Computed with LDA (ABINIT): effective electron mass, bulk modulus, longitudinal speed of sound and transverse speed of sound for 10 crystals of three elements.

| crystal | structure | electron mass (mₑ) | bulk modulus (GPa) | longitudinal speed of sound (km/s) | transverse speed of sound (km/s) |
|---|---|---|---|---|---|
| LiAgS | half-Heusler | 0.099 | 69.31 | 4.526 | 2.2 |
| Ta2PbO6 | P-31m | 0.852 | 113.60 | 4.492 | 2.4 |
| NbFeBi | half-Heusler | 0.319 | 172.86 | 4.798 | 2.4 |
| Ba4S3O | Pm-3m | 0.406 | 53.96 | 4.447 | 2.5 |
| Al2SbAs | P-4m2 | 0.138 | 64.38 | 5.193 | 2.9 |
| NaLi2As | Heusler | 0.287 | 39.68 | 5.159 | 3.2 |
| ZrCoAs | half-Heusler | 2.261 | 177.70 | 6.149 | 3.4 |
| NbFeAs | half-Heusler | 0.283 | 218.54 | 6.523 | 3.6 |
| ZrCoP | half-Heusler | 2.504 | 191.38 | 6.781 | 3.7 |
| ScAl2N3 | I-4m2 | 0.462 | 188.07 | 9.082 | 4.6 |

NbFeAs has the highest bulk modulus (218.54 GPa), NaLi2As the lowest (39.68 GPa). Crystals with a higher longitudinal speed of sound mostly have a higher bulk modulus too. One exception is NaLi2As. Its longitudinal speed of sound is higher than that of Ta2PbO6 (5.159 km/s vs 4.492 km/s), but its bulk modulus is lower (39.68 GPa vs 113.60 GPa).